## Density, Fermi velocity and mean nearest-neighbour distance of crystals that contain mercury

For 10 crystals that contain mercury we calculated density, Fermi velocity and mean nearest-neighbour distance with PBE, using Quantum ESPRESSO, and collected the results in the table.

```
crystal            density (g/cm³)  mean Fermi velocity (×10⁵ m/s)  mean nearest-neighbour distance (Å)
HgCdTe2 (P-6m2)              6.565                           2.769                                2.828
Hg2BiCl (R3m)                7.021                           3.415                                2.886
HgGeBiAs (R3m)               7.306                           3.438                                2.671
CdHgSbCl (P3m1)              5.441                           3.649                                2.739
TiHgPt2 (Heusler)           15.655                           4.532                                2.802
HgPbSe2 (R-3m)               8.693                           4.604                                2.968
Li2HgBi (F-43m)              7.575                           5.100                                3.112
Hg2TeS (R-3m)                9.211                           5.444                                2.887
HgPb (R-3m)                 11.720                           9.782                                3.346
CdHg (R-3m)                 10.504                          12.350                                3.058
```

Crystals with a larger mean nearest-neighbour distance mostly have a higher Fermi velocity as well. The tendency does not hold for HgCdTe2 and HgGeBiAs. The mean nearest-neighbour distance of HgCdTe2 is larger, at 2.828 Å against 2.671 Å, but its Fermi velocity is lower: 2.769 ×10⁵ m/s against 3.438 ×10⁵ m/s. For the Fermi velocity, the two ends of the table are HgCdTe2 at 2.769 ×10⁵ m/s and CdHg at 12.350 ×10⁵ m/s. PBE typically overestimates volumes slightly, so the densities it gives are slightly too low.